# A table of films with (100) faces with their ionisation energy, minimum direct gap and electron affinity

The values in the table were not taken from experiment but calculated with WC in GPAW 26.7.0: they gave the ionisation energy, minimum direct gap and electron affinity of 13 films with (100) faces. Before these calculations, the crystal structures had been relaxed with PBE.

| crystal | crystal structure | film | ionisation energy (eV) | minimum direct gap (eV) | electron affinity (eV) |
|---|---|---|---|---|---|
| AlGa2P2N(100) | Imm2 | 7.3 Å | 5.163 | 0.417 | 4.747 |
| Li3PSe2S2(100) | P-42_1m | 15.4 Å | 5.914 | 1.833 | 4.118 |
| AlGaO3(100) | C2/m | 5.9 Å | 7.034 | 2.872 | 4.163 |
| KNaSe(100) | Pnma | 8.1 Å | 3.442 | 1.768 | 1.674 |
| Ga4InAs5(100) | Imm2 | 8.3 Å | 4.989 | 1.046 | 3.943 |
| Si2GeC(100) | Pmn2_1 | 6.9 Å | 4.811 | 0.745 | 4.456 |
| Al3AsP2(100) | Imm2 | 11.8 Å | 5.590 | 1.347 | 4.480 |
| HfTiO4(100) | P2_1 | 14.8 Å | 7.320 | 2.344 | 4.976 |
| SiGe4(100) | C2/m | 11.6 Å, H-capped | 4.492 | 0.972 | 3.664 |
| Ga3In2P5(100) | Imm2 | 4.0 Å | 5.543 | 1.889 | 3.655 |
| TiO2(100) | rutile | 4.6 Å | 7.990 | 3.082 | 4.908 |
| AlGa2Sb2As(100) | Imm2 | 4.3 Å | 4.827 | 0.863 | 3.964 |
| Ga3SbAsP(100) | Imm2 | 8.2 Å | 4.694 | 0.615 | 4.080 |

On the whole, the minimum direct gap was larger where the ionisation energy was higher. For AlGa2P2N(100) compared with KNaSe(100), the tendency was reversed. The ionisation energy was 5.163 eV against 3.442 eV, while the minimum direct gap was 0.417 eV against 1.768 eV, so AlGa2P2N(100) had the higher ionisation energy and still the smaller minimum direct gap. Reading down the column, we found the largest minimum direct gap for TiO2(100) (3.082 eV) and the smallest minimum direct gap for AlGa2P2N(100) (0.417 eV).